## Films with (11-20) faces: ionisation energy, electron affinity and band gap

Below you'll find 14 films with (11-20) faces with their ionisation energy, electron affinity and band gap. These are calculated values. The method was HSE06, run in VASP 6.6.1. The geometries come from an earlier relaxation with PBE. That is not the method behind the values here.

| crystal | crystal structure | film | ionisation energy (eV) | electron affinity (eV) | band gap (eV) |
|---|---|---|---|---|---|
| AlIn2P3(11-20) | P3m1 | 8.2 Å | 5.9 | 3.725 | 2.1 |
| ZnTe(11-20) | wurtzite | 10.9 Å | 5.8 | 3.142 | 2.7 |
| Cs2PdC2(11-20) | P-3m1 | 5.8 Å | 2.0 | 0.788 | 1.2 |
| YAl3N4(11-20) | P3m1 | 6.5 Å | 5.3 | 2.073 | 3.2 |
| AlP(11-20) | wurtzite | 3.9 Å | 6.5 | 3.470 | 3.0 |
| CdHgSeS(11-20) | R3m | 4.3 Å | 6.2 | 3.830 | 2.4 |
| MgZnO2(11-20) | R-3m | 9.1 Å | 5.9 | 3.309 | 2.6 |
| ScAlN2(11-20) | P3m1 | 6.7 Å | 5.0 | 1.841 | 3.2 |
| SrCeO3(11-20) | P3m1 | 3.9 Å | 5.4 | 1.659 | 3.8 |
| AlGa2SbP2(11-20) | P3m1 | 6.1 Å | 5.6 | 4.697 | 0.9 |
| B2PN(11-20) | R3m | 8.7 Å | 5.3 | 4.170 | 1.2 |
| BeTe(11-20) | wurtzite | 4.0 Å | 6.5 | 2.718 | 3.8 |
| InCuTe2(11-20) | P3m1 | 6.6 Å | 5.3 | 4.208 | 1.1 |
| Ba2ScTaS6(11-20) | R-3 | 3.5 Å | 5.9 | 4.951 | 1.0 |

Crystals with a larger electron affinity mostly have a smaller band gap. It is a tendency, not a strict rule. AlP(11-20) and Cs2PdC2(11-20) go against this. AlP(11-20) has the larger electron affinity, 3.470 eV against 0.788 eV. Yet its band gap is larger, 3.0 eV against 1.2 eV.